# Calculated bulk modulus, elastic constant C13 and shear modulus for crystals that contain potassium

For 9 crystals that contain potassium I calculated the bulk modulus, elastic constant C13 and shear modulus with SevenNet-l3i5, using SevenNet, and collected the results below.

```
crystal    structure  bulk modulus (GPa)  C13 (GPa)  shear modulus (GPa)
KCeRu2O6      P4/mmm              193.94     164.43                   52
KLaRu2O6      P4/mmm              167.51     132.47                   59
KLaTa2O6      P4/mmm              183.05      97.58                   67
KLaHf2O6      P4/mmm              165.58      97.57                   88
KNb2BiO6      P4/mmm              155.08      83.85                   37
KLaIrO4         I4mm              121.86      82.93                   48
K2TaNbS6      P4/mmm               75.25      38.83                   32
KYF4            R-3m               48.83      24.49                   27
CsKSn2Cl6     P4/mmm               21.83       9.53                    8
```

- There is a rough trend. A higher bulk modulus usually comes with a higher elastic constant C13.
- Compare KLaTa2O6 and KLaRu2O6: KLaTa2O6 has a bulk modulus of 183.05 GPa and KLaRu2O6 one of 167.51 GPa, so KLaTa2O6 has the higher bulk modulus. Its elastic constant C13 is lower, though: 97.58 GPa for KLaTa2O6, 132.47 GPa for KLaRu2O6.
- The 6 crystals that contain oxygen have a mean elastic constant C13 of 109.81 GPa, the others one of 24.28 GPa.
- The highest elastic constant C13 belongs to KCeRu2O6 (164.43 GPa), the lowest to CsKSn2Cl6 (9.53 GPa).

Keep in mind that some of these crystals exist only on paper. Calculations of this kind don't show which ones can be made.